### Minimum direct gap, mean nearest-neighbour distance and density of crystals of two elements

Tabulated are calculated minimum direct gap, mean nearest-neighbour distance and density (LDA, GPAW) for 8 crystals of two elements.

```
crystal     structure  minimum direct gap (eV)  mean nearest-neighbour distance (Å)  density (g/cm³)
Ca2Si    antifluorite                     0.42                               3.0370            2.084
K2O      antifluorite                     2.70                               2.6769            2.648
Al4Ge            R-3m                     0.65                               2.4694            2.448
AlSe           P6_3mc                     1.99                               2.4327            3.687
BeSe         wurtzite                     4.06                               2.2013            4.434
SiS2           P6_222                     2.01                               2.1334            2.011
MgO         rock salt                     5.03                               2.0814            3.711
BeO          P4_2/mnm                     7.30                               1.6100            2.949
```

A larger minimum direct gap tends to go with a smaller mean nearest-neighbour distance. The trend does not hold for K2O and AlSe: with a larger minimum direct gap (2.70 eV against 1.99 eV), K2O has a larger mean nearest-neighbour distance (2.6769 Å against 2.4327 Å). Extremes of mean nearest-neighbour distance: Ca2Si at 3.0370 Å and BeO at 1.6100 Å.

Densities from LDA are usually slightly too high, since its volumes are slightly smaller than measured.